**Electron–phonon coupling constant, minimum optical phonon frequency and mean nearest-neighbour distance of crystals that contain zinc**

For 9 crystals that contain zinc, we calculated the electron–phonon coupling constant, minimum optical phonon frequency and mean nearest-neighbour distance. The calculations used PBEsol and were carried out in the unnamed code.

| crystal | structure | electron–phonon coupling λ | min. optical phonon at Γ (cm⁻¹) | mean nearest-neighbour distance (Å) |
|---|---|---|---|---|
| MgZnSn | half-Heusler | 0.28 | 156.30 | 2.754 |
| CaZn3Ga | I4mm | 0.48 | 69.28 | 2.621 |
| ZnNi | P4/mmm | 0.12 | 224.60 | 2.481 |
| TiZn3 | Cu3Au type | 0.36 | 145.45 | 2.726 |
| TiZn3 | Fm-3m | 0.27 | 160.06 | 2.639 |
| LiZnGe | P6_3mc | 0.84 | 52.46 | 2.575 |
| Y3Zn2Ag | P4/mmm | 0.48 | 75.73 | 3.053 |
| TaZn2 | cubic Laves | 0.25 | 100.07 | 2.619 |
| HfZn3 | Fm-3m | 0.34 | 130.89 | 2.718 |

Crystals with a larger electron–phonon coupling constant tend to have a lower minimum optical phonon frequency. Compare MgZnSn with TaZn2. The electron–phonon coupling constant is 0.28 for MgZnSn and 0.25 for TaZn2. The minimum optical phonon frequency is 156.30 cm⁻¹ for MgZnSn and 100.07 cm⁻¹ for TaZn2. So MgZnSn has the larger electron–phonon coupling constant but the higher minimum optical phonon frequency. LiZnGe has the largest electron–phonon coupling constant in the table. The smallest belongs to ZnNi.